## Volume per atom, formation energy and density for a set of crystals of space group Pm-3m

For 11 crystals of space group Pm-3m, we calculated the volume per atom, formation energy and density with r2SCAN, using VASP 6.6.1. The results are collected in the table below.

```
crystal      volume per atom (Å³)  formation energy (eV/atom)  density (g/cm³)
Mn4Co8Pb3Sb                  13.8                      0.0688           10.773
Al4AsP3                      16.6                     −0.3337            3.455
Y3AlC                        23.4                     −0.5836            4.348
ScPt3B                       15.2                     −0.6831           14.042
Sc3GaC                       17.9                     −0.8179            4.014
Al8Pt7Ru                     14.2                     −0.9851           12.293
TaNb3N4                      10.9                     −0.9993            9.799
TiAl3N4                       8.7                     −1.4682            4.428
Hf3NbN4                      11.3                     −1.7844           12.572
Sc3AlN4                      10.8                     −1.8986            4.186
Ca3MgF8                      12.6                     −4.0880            3.260
```

- Of all entries, Y3AlC has the largest volume per atom (23.4 Å³), while TiAl3N4 has the smallest (8.7 Å³).
- The formation energy and the volume per atom broadly follow each other in this table: where one is higher, the other is mostly larger.
- Compare Mn4Co8Pb3Sb and Sc3GaC: Mn4Co8Pb3Sb has a higher formation energy, 0.0688 eV/atom against −0.8179 eV/atom, and still its volume per atom of 13.8 Å³ is smaller than the 17.9 Å³ of Sc3GaC.
- If we take only the 4 crystals that contain nitrogen, the mean volume per atom is 10.4 Å³, compared with 16.2 Å³ for the remaining ones.